Below are 6 crystals of space group Pmmm with their volume per atom, orbital moment of the most magnetic element and density. Each value was calculated in the unnamed plane-wave code with LDA.

```
crystal	volume per atom (Å³)	orbital moment of the most magnetic element (μB)	density (g/cm³)
MnAlNiIr	12.4	0.034	11.178
MnAlNiAu	12.9	0.022	10.872
MnInNiRh	13.7	0.021	10.023
MnGaNiRh	12.3	0.020	9.691
MnAlNiRh	12.2	0.018	8.275
MnZnNiRh	12.0	0.018	9.722
```

- Sorting by density roughly sorts by orbital moment of the most magnetic element too. Crystals with a higher density mostly have a higher orbital moment of the most magnetic element.
- The trend does not hold for MnZnNiRh and MnGaNiRh. Density: 9.722 g/cm³ for MnZnNiRh, 9.691 g/cm³ for MnGaNiRh. Orbital moment of the most magnetic element: 0.018 μB for MnZnNiRh, 0.020 μB for MnGaNiRh. So MnZnNiRh has the higher density, but its orbital moment of the most magnetic element is lower.
- The 3 crystals that contain aluminium have a mean orbital moment of the most magnetic element of 0.025 μB. The others have a mean of 0.020 μB.